### Computed values for films with (001) faces: minimum direct gap and electron affinity

The following table gives calculated values for 10 films with (001) faces: the minimum direct gap and electron affinity, obtained with PBE0@PBE in GPAW 26.7.0. The crystal structures were relaxed beforehand with PBE.

| crystal | crystal structure | film | minimum direct gap (eV) | electron affinity (eV) |
|---|---|---|---|---|
| KNaTe(001) | Pnma | 18.8 Å | 3.212 | 1.3 |
| NbInO4(001) | P2/c | 5.2 Å | 5.232 | 3.4 |
| Li2CO3(001) | C2/c | 11.5 Å | 7.665 | 0.4 |
| MgF2(001) | Pa-3 | 10.0 Å | 8.443 | 2.0 |
| KIO4(001) | I4_1/a | 13.0 Å | 5.296 | 4.2 |
| Mg3Zn2O5(001) | Immm | 15.1 Å | 3.622 | 3.9 |
| TlCl(001) | rock salt | 9.8 Å | 4.510 | 2.2 |
| ZnP2O6(001) | C2/c | 4.7 Å | 5.410 | 4.6 |
| CdSe2(001) | Pa-3 | 10.1 Å | 2.311 | 3.8 |
| SrMoO4(001) | I4_1/a | 12.2 Å | 6.207 | 2.6 |

The largest electron affinity belongs to ZnP2O6(001), at 4.6 eV. The smallest electron affinity belongs to Li2CO3(001), at 0.4 eV. Comparing the electron affinity with the minimum direct gap, no clear pattern appears in these data.